Here we look at 10 point defects in crystals that contain iridium. Their defect formation energy, maximum shift of a host atom and outward shift of the neighbours were calculated with MACE-MPA-0 in MACE and are given in the table.

```
crystal   crystal structure                                                                  defect  defect formation energy (eV)  max. shift of a host atom (Å)  mean outward shift of neighbours (Å)
Ir3SnO8                P2/m                       Sn-on-Ir antisite (site 2 of 2), cell of 24 atoms                         −2.28                           0.12                                   0.1
IrTe2                  Pa-3                                            Ir vacancy, cell of 23 atoms                         −0.70                           0.11                                   0.0
BaIr2O6               P-31m                                             O vacancy, cell of 26 atoms                          2.79                           0.33                                  −0.2
CuIrGeS4               Imma                                     Ir-on-Ge antisite, cell of 28 atoms                         −0.25                           0.09                                  −0.1
HfIr3            Cu3Au type                                            Hf vacancy, cell of 31 atoms                          5.71                           0.09                                  −0.1
K4IrO4                 I4/m                                             O vacancy, cell of 35 atoms                          3.40                           0.32                                   0.3
CoIr                   R-3m  Ir vacancy, −1.5% biaxial strain in the (0001) plane, cell of 31 atoms                          1.75                           0.06                                   0.0
IrGeP                Pmn2_1                                      Ge-on-P antisite, cell of 24 atoms                          0.72                           0.10                                   0.1
Al4CuIr                I422                                            Cu vacancy, cell of 23 atoms                          0.91                           0.07                                  −0.1
CaIrO3                 Cmcm                               O vacancy (5-fold site), cell of 29 atoms                          3.48                           0.14                                  −0.1
```

We see no clear link between the maximum shift of a host atom and the defect formation energy among these crystals. Of the crystals in the table, the O vacancy in BaIr2O6 has the largest maximum shift of a host atom, at 0.33 Å, and the Ir vacancy in CoIr has the smallest maximum shift of a host atom, at 0.06 Å. If we split the table, the 4 crystals that contain oxygen come to a mean maximum shift of a host atom of 0.23 Å, compared with 0.09 Å for the others. Throughout, the defects carry no charge, and the atoms added or removed are exchanged with the pure elements.